**Crystals of four elements and their longitudinal speed of sound, Poisson's ratio, bulk modulus and mean nearest-neighbour distance**

The table below lists longitudinal speed of sound, Poisson's ratio, bulk modulus and mean nearest-neighbour distance for 14 crystals of four elements. All values are calculated, using PET-MAD-S 1.6+D3(BJ) in UPET 0.3.1.

| crystal | structure | longitudinal speed of sound (km/s) | Poisson's ratio | bulk modulus (GPa) | mean nearest-neighbour distance (Å) |
|---|---|---|---|---|---|
| Cd3Hg2SeS4 | I-4m2 | 3.5 | 0.39 | 58.3 | 2.55 |
| ScAl3B2N6 | P1 | 10.8 | 0.26 | 237.5 | 1.70 |
| Al2Ag2TeSe3 | C2 | 3.8 | 0.36 | 54.0 | 2.48 |
| Zn2GeSe2S2 | P-42m | 4.2 | 0.26 | 45.5 | 2.31 |
| Sc2In2As3F3 | C2 | 3.9 | 0.34 | 46.6 | 2.30 |
| ZnCdSb3I | Cc | 3.0 | 0.26 | 30.5 | 2.70 |
| Sc5AlIn2N8 | P2 | 8.5 | 0.22 | 206.7 | 2.17 |
| K4AgAuP2 | C2/m | 3.4 | 0.29 | 27.6 | 2.85 |
| Sc2In2N3F3 | C2 | 6.0 | 0.31 | 118.7 | 2.08 |
| AlGa2Sb2As | Imm2 | 4.5 | 0.26 | 57.7 | 2.56 |
| AlAgTeSe | I2_12_12_1 | 3.7 | 0.36 | 50.5 | 2.52 |
| GeSnTeS3 | P1 | 3.1 | 0.25 | 21.9 | 2.32 |
| Zn2Cd4TeS5 | P3m1 | 4.2 | 0.36 | 60.7 | 2.45 |
| Al4SbAsP2 | Pmm2 | 6.0 | 0.26 | 69.2 | 2.43 |

There is a rough inverse trend. A larger mean nearest-neighbour distance mostly comes with a lower longitudinal speed of sound. It doesn't hold for every pair. AlGa2Sb2As has a mean nearest-neighbour distance of 2.56 Å and GeSnTeS3 one of 2.32 Å. Still, the longitudinal speed of sound of AlGa2Sb2As (4.5 km/s) is higher than that of GeSnTeS3 (3.1 km/s). Al4SbAsP2 does not follow the tendency either, compared with Sc2In2As3F3. Its mean nearest-neighbour distance is larger, at 2.43 Å against 2.30 Å. Its longitudinal speed of sound is higher, though, at 6.0 km/s against 3.9 km/s. ScAl3B2N6 has the smallest mean nearest-neighbour distance here, 1.70 Å. At the other end is K4AgAuP2, with 2.85 Å.